### Crystals that contain germanium: calculated volume per atom and Young's modulus

The volume per atom and Young's modulus shown in the table for 10 crystals that contain germanium are not measured but computed, using MACE-MPA-0 as implemented in MACE. While the other values are calculated, the mean atomic mass simply follows from the chemical formula of each crystal.

| crystal | volume per atom (Å³) | Young's modulus (GPa) | mean atomic mass (u) |
|---|---|---|---|
| HfSiGe2O8 (C2/m) | 9.886 | 317.7 | 40 |
| MgSc2GeO6 (P2_1/c) | 10.339 | 219.8 | 28 |
| HfSiGeSnO8 (P-1) | 10.652 | 292.9 | 44 |
| ZrNbGe2O8 (I-4m2) | 11.864 | 199.5 | 38 |
| Ni2SiGe (P2_1/m) | 12.894 | 172.5 | 55 |
| Pt2Ir2Si3Ge (Pm) | 15.201 | 213.6 | 116 |
| CoAuGe2 (Pmn2_1) | 15.993 | 86.9 | 100 |
| Si3Ge2Sn2C3 (P3m1) | 17.141 | 97.4 | 50 |
| MgGeAs2 (I-42d) | 25.640 | 53.6 | 62 |
| SiGe8Sn3 (P31m) | 25.958 | 80.3 | 80 |

The table suggests that the Young's modulus runs against the volume per atom, so that a larger volume per atom generally goes along with a lower Young's modulus. HfSiGeSnO8 and MgSc2GeO6 run against this tendency. HfSiGeSnO8 has the larger volume per atom (10.652 Å³ against 10.339 Å³), while its Young's modulus of 292.9 GPa is higher than the 219.8 GPa of MgSc2GeO6. The volume per atom ranges from 9.886 Å³ for HfSiGe2O8 up to 25.958 Å³ for SiGe8Sn3, so these two crystals mark the smallest and the largest volume per atom in the table.